# Summary of formation energy, band gap on the k-point mesh and volume per atom for crystals of space group C2

The table below gives the calculated formation energy, band gap on the k-point mesh and volume per atom of 12 crystals of space group C2, obtained with PBE+U in VASP. Zero stands for any gap under 0.1 eV. The mean atomic mass column is derived from the formula and is not a result of the runs.

```
crystal       formation energy (eV/atom)  mean atomic mass (u)  gap on the k-point mesh (eV)  volume per atom (Å³)
Mn9Zn2CdO16                       −1.967                    35                           1.3                 11.76
Mn4CrSbO8                         −2.080                    37                           0.6                 12.53
V2ZnCuO7                          −1.986                    31                           0.7                 14.08
EuAlInO4                          −2.745                    51                           0.2                 16.56
Li3V4FeO12                        −2.340                    24                           1.7                 12.05
Li2MnGaO4                         −2.223                    25                           1.7                  9.40
SrMnFeF7                          −3.201                    33                           2.1                 13.97
Li5Mn2Ni5O12                      −1.747                    26                           0.0                  8.88
Ca8VGe2O14                        −2.999                    30                           1.8                 13.44
Ca4Ni9O17                         −1.598                    32                           0.0                 11.38
Ca4Cr6ReO16                       −2.402                    34                           1.1                 16.19
PrNbVO6                           −3.145                    42                           2.0                 13.21
```

The mean band gap on the k-point mesh is 1.6 eV for the 4 crystals that contain vanadium and 0.9 eV for the others. In most cases a crystal with a larger band gap on the k-point mesh has a lower formation energy. One exception is Mn9Zn2CdO16, whose band gap on the k-point mesh of 1.3 eV is larger than the 0.2 eV of EuAlInO4, whilst its formation energy, −1.967 eV/atom, is higher than −2.745 eV/atom. A second case of this kind involves Li2MnGaO4 and Ca4Cr6ReO16: with a band gap on the k-point mesh of 1.7 eV against 1.1 eV, Li2MnGaO4 has the larger band gap on the k-point mesh of the two, but a formation energy of −2.223 eV/atom, which is higher than the −2.402 eV/atom found for Ca4Cr6ReO16.